Calculated density, volume per atom and formation energy of crystals of space group I4mm

Here we have calculated the density, volume per atom and formation energy for 13 crystals of space group I4mm, using PBE as the method and CP2K 2026.2 as the program, and collected the results in a table. The mean atomic mass is listed only for comparison, since it can be found from the formula without any calculation.

| crystal | density (g/cm³) | volume per atom (Å³) | formation energy (eV/atom) | mean atomic mass (u) |
|---|---|---|---|---|
| ZrMoO5 | 3.2 | 19.888 | -2.367 | 38.2 |
| Li2TaNbO6 | 5.0 | 12.699 | -2.602 | 38.4 |
| BaSrTi2O6 | 5.3 | 13.009 | -3.119 | 41.7 |
| TaVO5 | 4.3 | 17.135 | -2.418 | 44.6 |
| CaHfCuO4 | 6.9 | 11.823 | -2.414 | 49.4 |
| ZrMoS5 | 2.3 | 35.771 | -0.490 | 49.6 |
| Nb2VSi5Ge | 5.7 | 14.567 | -0.354 | 50.0 |
| HfMoS5 | 3.0 | 34.589 | -0.480 | 62.1 |
| NbAlPb2O6 | 8.4 | 12.428 | -2.089 | 63.0 |
| IrWO5 | 6.3 | 17.151 | -1.269 | 65.2 |
| Ni3IrSi2Ge2 | 8.9 | 13.280 | -0.286 | 71.2 |
| ZrMoSe5 | 3.3 | 41.806 | -0.285 | 83.1 |
| SnPb2TeS2 | 6.5 | 30.898 | -0.412 | 120.8 |

Of all the crystals listed, ZrMoSe5 has the highest formation energy (-0.285 eV/atom) and BaSrTi2O6 the lowest (-3.119 eV/atom). There is a clear trend between the mean atomic mass and the formation energy. On the whole, the crystals with a higher mean atomic mass also show a higher formation energy. We should not expect the rule to hold for every pair. For IrWO5 and Nb2VSi5Ge, the mean atomic mass values are 65.2 u and 50.0 u, so IrWO5 has the higher one, but the formation energy values are -1.269 eV/atom and -0.354 eV/atom, and the formation energy of IrWO5 is lower. If we follow one element down its group while keeping everything else fixed, as in ZrMoO5 -2.367 eV/atom, ZrMoS5 -0.490 eV/atom, ZrMoSe5 -0.285 eV/atom, the formation energy goes up at each step. CaHfCuO4 and ZrMoS5 are close in mean atomic mass, at 49.4 u and 49.6 u, but they differ clearly in formation energy, which is -2.414 eV/atom for CaHfCuO4 and -0.490 eV/atom for ZrMoS5. If we separate the crystals that contain oxygen from the others, we find a mean formation energy of -2.325 eV/atom for these 7 and -0.384 eV/atom for the remaining ones.